Calculated values of density, volume per atom, band gap and formation energy are reported here for 10 crystals of space group I-4m2 that contain lead. They were obtained with Quantum ESPRESSO at the PBEsol level.

| crystal | density (g/cm³) | volume per atom (Å³) | band gap (eV) | formation energy (eV/atom) |
|---|---|---|---|---|
| Si9Pb | 3.5 | 21.6 | 0.00 | 0.14 |
| Cd2PbS3 | 5.3 | 27.8 | 1.20 | -0.49 |
| Pb5SeS4 | 5.8 | 35.7 | 0.54 | -0.30 |
| Ge5Sn2Pb3 | 6.7 | 30.5 | 0.00 | 0.19 |
| Hg3Pb2S5 | 6.8 | 28.8 | 0.54 | -0.21 |
| Hg3Pb2Te5 | 7.0 | 39.0 | 0.44 | -0.09 |
| ZrHfSiPbO8 | 7.1 | 12.3 | 2.18 | -2.59 |
| Hg3Pb2Se5 | 7.2 | 32.5 | 0.35 | -0.21 |
| SiPb | 8.4 | 23.4 | 0.00 | 0.50 |
| PbSb | 9.1 | 29.9 | 0.00 | 0.05 |

Crystals with a higher formation energy generally have a smaller band gap, although the trend is not without exceptions. Hg3Pb2Te5 and Hg3Pb2Se5 provide a counterexample. The formation energy of Hg3Pb2Te5 is higher (-0.09 eV/atom against -0.21 eV/atom), but the band gap of Hg3Pb2Te5 is larger (0.44 eV against 0.35 eV).